# Point defects in crystals that contain magnesium: change in volume per atom and distance to the site's neighbours

The table lists change in volume per atom and distance to the site's neighbours for 11 point defects in crystals that contain magnesium. We compute every value with r2SCAN, running VASP 6.6.1.

```
crystal      crystal structure                      defect  change in volume (%)  mean distance to neighbours (Å)
Mg3HgSe2S2                P3m1                    12.5% As                   0.1                            2.565
MgH2                    rutile  Ga-doped, cell of 48 atoms                   0.2                            1.875
Mg5In                    P-62m  Sn-doped, cell of 36 atoms                   0.2                            3.173
MgZn4CdO6                 P3m1                    6.25% Mn                   0.5                            2.046
MgHgTeSe                  P3m1                      25% Al                   0.7                            2.606
Mg2Zn4Se3S3               P3m1  Al-doped, cell of 36 atoms                   1.2                            2.346
MgAl2Cu                   Cmcm                    12.5% Au                   1.3                            2.666
Mg2Zr3O8                P6_3mc  Bi-doped, cell of 26 atoms                   1.6                            2.231
MgTiO3                     R-3                      25% Nb                   2.1                            2.028
MgZn2                 P6_3/mmc  Pb-doped, cell of 36 atoms                   2.1                            3.127
CsMgF3        cubic perovskite                    12.5% In                   4.0                            2.309
```

Change in volume per atom goes up and down with no clear relation to distance to the site's neighbours in these crystals. Averaging the distance to the site's neighbours over the 3 crystals that contain oxygen gives 2.102 Å. Over the remaining crystals it gives 2.583 Å.